### Computed lattice parameter a, band gap and density for a set of crystals of space group Pm-3m

The lattice parameter a, band gap and density given below for 10 crystals of space group Pm-3m were obtained from HSE06 calculations performed with VASP.

```
crystal,a (Å),band gap (eV),density (g/cm³)
Mg3PN,4.145,2.5,2.75
K3TeF,5.290,3.3,2.96
Mg3AsN,4.198,2.3,3.63
Ca3CdF8,5.467,7.2,3.91
Mg3SbN,4.337,1.4,4.25
BaSr3O4,5.270,3.9,5.27
CaSn3Se4,5.998,0.0,5.48
Sr3CdO4,5.059,1.8,5.63
GaIn3As4,5.601,0.0,6.75
Ta3MoC4,4.420,0.0,13.21
```

The density ranges from 2.75 g/cm³ for Mg3PN to 13.21 g/cm³ for Ta3MoC4. There is a general tendency for the density to decrease as the band gap increases. Ca3CdF8 and Mg3PN depart from this trend: Ca3CdF8 has the larger band gap (7.2 eV against 2.5 eV), yet its density is higher (3.91 g/cm³ against 2.75 g/cm³). Of the crystals listed, 3 contain magnesium. Their density averages 3.54 g/cm³, whereas the remaining crystals average 6.17 g/cm³. The values Mg3PN 2.75 g/cm³, Mg3AsN 3.63 g/cm³, Mg3SbN 4.25 g/cm³ show a monotonic increase in the density as the varying element descends its group.